For 9 crystals that contain ruthenium we tabulate the Fermi velocity and degree of spin polarisation near the Fermi level. These are computed results, obtained with r2SCAN using the unnamed code. Structural relaxation was carried out earlier with PBEsol and not repeated for these calculations. Bear in mind that the mean atomic mass is a property of the formula alone and not an output of the calculations.

| crystal | mean atomic mass (u) | mean Fermi velocity (×10⁵ m/s) | degree of spin polarisation (%) |
|---|---|---|---|
| Fe2NiRu (P4/mmm) | 67.9 | 2.144 | 24.7 |
| CoCu2Ru (P3m1) | 71.8 | 4.279 | 16.7 |
| CoNiRu2 (Pmmm) | 79.9 | 3.877 | 10.7 |
| CoRu (CsCl type) | 80.0 | 4.132 | 13.9 |
| CoRu (R-3m) | 80.0 | 4.099 | 11.8 |
| CuRu3 (Cu3Au type) | 91.7 | 4.666 | 3.0 |
| CoRu2Sn (Heusler) | 94.9 | 3.666 | 60.3 |
| CoNiPtRu (P4mm) | 103.4 | 3.341 | 22.1 |
| Ta2CoRu (P4/mmm) | 130.5 | 3.828 | 12.5 |

As a general trend, a crystal with a higher Fermi velocity tends to have a lower degree of spin polarisation near the Fermi level. The trend does not hold for CoCu2Ru and CoNiRu2. Although the Fermi velocity of CoCu2Ru is higher (4.279 ×10⁵ m/s against 3.877 ×10⁵ m/s), its degree of spin polarisation near the Fermi level of 16.7 % is higher than the 10.7 % of CoNiRu2. For the degree of spin polarisation near the Fermi level, the extremes are CoRu2Sn (60.3 %) and CuRu3 (3.0 %), the former being the highest and the latter the lowest.